**Crystals that contain copper and their mean nearest-neighbour distance, degree of spin polarisation near the Fermi level, formation energy and net spin moment per atom**

The table below lists mean nearest-neighbour distance, degree of spin polarisation near the Fermi level, formation energy and net spin moment per atom for 10 crystals that contain copper. All values were calculated with PBEsol in VASP.

| crystal | structure | mean nearest-neighbour distance (Å) | degree of spin polarisation (%) | formation energy (eV/atom) | net moment per atom (μB) |
|---|---|---|---|---|---|
| MnNi2Cu2 | I4/mmm | 2.467 | 47.23 | 0.13 | 0.77 |
| Fe2CuPtB4 | Pm | 1.963 | 3.97 | -0.15 | 0.06 |
| SmCuSn | P6_3mc | 2.796 | 83.19 | -0.50 | 1.83 |
| Ba2CuWO6 | I4/m | 2.101 | 19.36 | -2.35 | 0.09 |
| Co3Cu4 | R-3m | 2.467 | 62.96 | 0.13 | 0.66 |
| TiCu4Mo | F-43m | 2.519 | 3.27 | 0.13 | 0.08 |
| Co2CuAg | P2/m | 2.547 | 69.53 | 0.34 | 0.82 |
| Rb2ZnCuCl6 | P-3m1 | 2.626 | 97.43 | -1.32 | 0.10 |
| Al3CoCuPt | P4mm | 2.529 | 2.98 | -0.60 | 0.08 |
| NiCuPt | half-Heusler | 2.402 | 70.99 | 0.43 | 0.31 |

Crystals with a larger net spin moment per atom mostly have a higher degree of spin polarisation near the Fermi level as well. It is a tendency, not a strict rule. MnNi2Cu2 is one case that doesn't fit. Its net spin moment per atom of 0.77 μB is larger than the 0.10 μB of Rb2ZnCuCl6. Its degree of spin polarisation near the Fermi level of 47.23 % is lower than the 97.43 % of Rb2ZnCuCl6. The degree of spin polarisation near the Fermi level ranges from 2.98 % for Al3CoCuPt to 97.43 % for Rb2ZnCuCl6.